# Calculated density of states near the Fermi level and mean nearest-neighbour distance of films with (11-20) faces

The table lists the density of states near the Fermi level and mean nearest-neighbour distance of 17 films with (11-20) faces, all calculated with PBEsol in the unnamed code.

```json
[
  {"crystal": "FeCo2Ni4(11-20)", "crystal structure": "R-3m", "film": "3.7 Å", "DOS within 0.2 eV of the Fermi level (states/eV per atom)": 1.38, "mean nearest-neighbour distance (Å)": 2.32},
  {"crystal": "TiTaWC3(11-20)", "crystal structure": "P3m1", "film": "7.7 Å", "DOS within 0.2 eV of the Fermi level (states/eV per atom)": 0.50, "mean nearest-neighbour distance (Å)": 2.08},
  {"crystal": "Ta2CS(11-20)", "crystal structure": "R-3m", "film": "11.3 Å", "DOS within 0.2 eV of the Fermi level (states/eV per atom)": 0.50, "mean nearest-neighbour distance (Å)": 2.24},
  {"crystal": "Ta2BP(11-20)", "crystal structure": "R-3m", "film": "10.0 Å", "DOS within 0.2 eV of the Fermi level (states/eV per atom)": 0.38, "mean nearest-neighbour distance (Å)": 2.28},
  {"crystal": "Y2Sc2Si3(11-20)", "crystal structure": "P-6m2", "film": "11.8 Å", "DOS within 0.2 eV of the Fermi level (states/eV per atom)": 0.67, "mean nearest-neighbour distance (Å)": 2.63},
  {"crystal": "Si2GeC(11-20)", "crystal structure": "R3m", "film": "5.1 Å", "DOS within 0.2 eV of the Fermi level (states/eV per atom)": 0.30, "mean nearest-neighbour distance (Å)": 2.06},
  {"crystal": "TaNbC2(11-20)", "crystal structure": "R-3m", "film": "7.9 Å", "DOS within 0.2 eV of the Fermi level (states/eV per atom)": 0.49, "mean nearest-neighbour distance (Å)": 2.14},
  {"crystal": "AuPd2Te6(11-20)", "crystal structure": "P-31m", "film": "14.2 Å", "DOS within 0.2 eV of the Fermi level (states/eV per atom)": 0.36, "mean nearest-neighbour distance (Å)": 2.66},
  {"crystal": "ThAg2(11-20)", "crystal structure": "P6/mmm", "film": "4.8 Å", "DOS within 0.2 eV of the Fermi level (states/eV per atom)": 1.17, "mean nearest-neighbour distance (Å)": 3.05},
  {"crystal": "AlCu(11-20)", "crystal structure": "WC type", "film": "13.8 Å", "DOS within 0.2 eV of the Fermi level (states/eV per atom)": 0.25, "mean nearest-neighbour distance (Å)": 2.50},
  {"crystal": "SiGe6C(11-20)", "crystal structure": "P3m1", "film": "5.7 Å", "DOS within 0.2 eV of the Fermi level (states/eV per atom)": 0.38, "mean nearest-neighbour distance (Å)": 2.23},
  {"crystal": "ZrWC2(11-20)", "crystal structure": "P-6m2", "film": "6.2 Å", "DOS within 0.2 eV of the Fermi level (states/eV per atom)": 0.57, "mean nearest-neighbour distance (Å)": 2.09},
  {"crystal": "AlNiCu(11-20)", "crystal structure": "P3m1", "film": "5.3 Å", "DOS within 0.2 eV of the Fermi level (states/eV per atom)": 0.55, "mean nearest-neighbour distance (Å)": 2.38},
  {"crystal": "AgSnBi(11-20)", "crystal structure": "R-3m", "film": "4.5 Å", "DOS within 0.2 eV of the Fermi level (states/eV per atom)": 0.57, "mean nearest-neighbour distance (Å)": 2.79},
  {"crystal": "HfVN2(11-20)", "crystal structure": "P-6m2", "film": "4.4 Å", "DOS within 0.2 eV of the Fermi level (states/eV per atom)": 0.81, "mean nearest-neighbour distance (Å)": 1.93},
  {"crystal": "CoCu(11-20)", "crystal structure": "WC type", "film": "3.7 Å", "DOS within 0.2 eV of the Fermi level (states/eV per atom)": 1.05, "mean nearest-neighbour distance (Å)": 2.31},
  {"crystal": "TiSnSe(11-20)", "crystal structure": "P3m1", "film": "8.4 Å", "DOS within 0.2 eV of the Fermi level (states/eV per atom)": 0.84, "mean nearest-neighbour distance (Å)": 2.56}
]
```

Across the table, the mean nearest-neighbour distance and the density of states near the Fermi level appear unrelated. For Ta2BP(11-20) the mean nearest-neighbour distance is 2.28 Å and for CoCu(11-20) it is 2.31 Å, almost the same, but the density of states near the Fermi level reaches 0.38 states/eV per atom and 1.05 states/eV per atom respectively.